Here we list ionisation energy and band gap for 11 films that contain tin. The calculations used r2SCAN+rVV10 and were run in the unnamed code.

```
crystal            crystal structure             film  ionisation energy (eV)  band gap (eV)
CaSnO3(11-20)                    R-3            8.3 Å                     6.5           2.67
HfSnO4(010)                     Cmmm           13.8 Å                     7.7           2.45
Ca2SnO4(100)                    Pbam            8.6 Å                     5.8           2.01
Si2Sn(11-20)                    P3m1  6.2 Å, H-capped                     4.9           1.66
ZnSnAsP(010)                      Cc            4.1 Å                     5.4           1.18
SnPb2Se3(11-20)                P-3m1            8.5 Å                     4.5           1.03
Sn3PbO8(010)                    Cmmm           10.4 Å                     7.5           0.63
SnPbSeS(11-20)                   R3m           10.7 Å                     4.4           0.61
SnPb2Te2Se(10-10)              P-3m1           11.8 Å                     4.6           0.57
Ba4CdHgSn2(10-10)               R-3m            3.5 Å                     2.6           0.24
BeCdSn2P4(100)                   I-4           14.2 Å                     4.9           0.17
```

Among these crystals, the ionisation energy of HfSnO4(010) is highest, at 7.7 eV. The ionisation energy of Ba4CdHgSn2(10-10) is lowest, at 2.6 eV. The table shows a trend. Where the band gap is larger, the ionisation energy is mostly higher.

The trend does not hold for Si2Sn(11-20) and Sn3PbO8(010). Band gap: 1.66 eV for Si2Sn(11-20), 0.63 eV for Sn3PbO8(010). Ionisation energy: 4.9 eV for Si2Sn(11-20), 7.5 eV for Sn3PbO8(010). So Si2Sn(11-20) has the larger band gap, but its ionisation energy is lower. This also happens for SnPbSeS(11-20) and BeCdSn2P4(100). SnPbSeS(11-20) has a larger band gap than BeCdSn2P4(100) (0.61 eV vs. 0.17 eV). Its ionisation energy is still lower than that of BeCdSn2P4(100) (4.4 eV vs. 4.9 eV). The 4 crystals that contain oxygen have a mean ionisation energy of 6.9 eV. The others have a mean of 4.5 eV.